A table of crystals of three elements and their density, formation energy and volume per atom

VASP was used to compute the density, formation energy and volume per atom of 16 crystals of three elements with optPBE-vdW. The table collects the results.

| crystal | structure | density (g/cm³) | formation energy (eV/atom) | volume per atom (Å³) |
|---|---|---|---|---|
| Mg5CdTe6 | P31m | 4.0 | -0.855 | 34.85 |
| SrCa2Te3 | C2/c | 4.4 | -1.763 | 34.56 |
| Ga2TeS2 | I4_1md | 4.1 | -0.655 | 26.73 |
| Be5CdTe6 | P31m | 5.1 | -0.384 | 24.97 |
| Sn3SeS5 | R3 | 4.4 | -0.476 | 24.86 |
| W3Te4S2 | P1 | 8.4 | -0.319 | 24.79 |
| W4Te5S3 | Cm | 8.4 | -0.344 | 24.07 |
| TaNb3S8 | R3m | 4.9 | -1.207 | 20.32 |
| Nb5Se3S | Cm | 7.2 | -0.745 | 18.79 |
| ScZr3S4 | Pm-3m | 5.1 | -1.627 | 18.11 |
| ScMn3S4 | R-3m | 4.0 | -1.017 | 17.34 |
| Ti6SiGe2 | P-62m | 5.2 | -0.629 | 16.32 |
| VMoGe4 | Cmmm | 7.9 | -0.060 | 15.35 |
| NiIr3Si8 | Pm-3m | 7.8 | -0.381 | 15.26 |
| Ca3PbF8 | Pm-3m | 4.4 | -3.743 | 14.95 |
| Ru2SiGe | P3m1 | 9.3 | -0.311 | 13.53 |

Crystals with a higher density mostly have a higher formation energy as well. The rule is not strict, though. Not every crystal fits. ScZr3S4 has a higher density than Ga2TeS2, 5.1 g/cm³ against 4.1 g/cm³. Yet its formation energy is lower, -1.627 eV/atom against -0.655 eV/atom. The formation energy ranges from -3.743 eV/atom for Ca3PbF8 up to -0.060 eV/atom for VMoGe4.